The table below gives the lattice parameter c and formation energy of 6 crystals of the CdI2 type that contain ruthenium, calculated with PBE in VASP 6.6.1.

| crystal | c (Å) | formation energy (eV/atom) |
|---|---|---|
| CoRu2 | 6.37 | 0.18 |
| NiRu2 | 6.38 | 0.14 |
| RhRu2 | 6.62 | 0.05 |
| IrRu2 | 6.65 | 0.02 |
| Ir2Ru | 6.69 | -0.02 |
| PtRu2 | 6.73 | 0.02 |

As a rule, the crystals with a larger lattice parameter c have a lower formation energy, though the rule is not strict. The tendency does not hold everywhere. Take PtRu2 and Ir2Ru: PtRu2 has the larger lattice parameter c, 6.73 Å against 6.69 Å, but its formation energy of 0.02 eV/atom is higher than the -0.02 eV/atom of Ir2Ru. If we sort the table by formation energy, CoRu2 comes out on top with 0.18 eV/atom and Ir2Ru at the bottom with -0.02 eV/atom.